The maximum gap near the Fermi level and distance to the site's neighbours of cadmium-doped crystals from calculation

We calculated the maximum gap near the Fermi level and distance to the site's neighbours of 8 cadmium-doped crystals with r2SCAN+D3(BJ), using the unnamed plane-wave code, and collected the results in the table below.

| crystal | crystal structure | defect | max. gap near the Fermi level (eV) | mean distance to neighbours (Å) |
|---|---|---|---|---|
| ZnWO4 | P2/c | Cd-doped, cell of 24 atoms | 3.352 | 2.227 |
| GaAlP2 | P-4m2 | Cd-doped, cell of 32 atoms | 1.815 | 2.498 |
| GaInP2 | R3m | Cd-doped, cell of 28 atoms | 1.103 | 2.502 |
| GaS | R-3m | Cd-doped, cell of 28 atoms | 1.730 | 2.527 |
| Ga3InTe2Se2 | P3m1 | Cd-doped, cell of 32 atoms | 0.499 | 2.624 |
| GaInAs2 | R3m | Cd-doped, cell of 28 atoms | 0.321 | 2.626 |
| InS | Pnnm | Cd-doped, cell of 32 atoms | 1.018 | 2.647 |
| InSe | R3m | Cd-doped, cell of 28 atoms | 0.625 | 2.683 |

Across the table, the maximum gap near the Fermi level mostly decreased where the distance to the site's neighbours increased. Against this tendency, the distance to the site's neighbours of Cd-doped InS (2.647 Å) exceeded that of Cd-doped Ga3InTe2Se2 (2.624 Å), while the maximum gap near the Fermi level of Cd-doped InS, at 1.018 eV, was larger than that of Cd-doped Ga3InTe2Se2, at 0.499 eV.